Computed band gaps of selected crystals of space group C2

For 14 crystals of space group C2, the band gaps were computed with vdW-DF-cx, using SIESTA. The results are given in the table. Structural relaxation was done beforehand with PBEsol. No calculation was needed for the mean atomic mass, since it follows from the formula.

```
crystal           mean atomic mass (u)  band gap (eV)
LaLuSi2O7                           44          4.725
Cd2Cu2Ag2GeSnSe8                    87          0.000
LuScSi2O7                           35          4.697
Ti2Si3Ge                            42          0.000
SnC2O6                              27          2.704
Nb4AsP3                             67          0.000
Si2SnO6                             30          3.391
LuSbP                              109          0.000
LuSbAs                             124          0.000
LaAlSi2O7                           30          4.655
LaScSi2O7                           32          4.711
Lu2NbVO8                            52          2.649
Ge2SnO6                             40          2.654
ZrHf2Si2GeN8                        49          1.676
```

The band gap and the mean atomic mass tend to move in opposite directions here: a larger band gap usually comes with a lower mean atomic mass. Compare LaLuSi2O7 with SnC2O6. Although LaLuSi2O7 has the larger band gap (4.725 eV versus 2.704 eV), its mean atomic mass of 44 u is higher than the 27 u of SnC2O6. A word of caution: calculations like these cannot show whether all of these crystals can be made, and a few of them exist only on paper.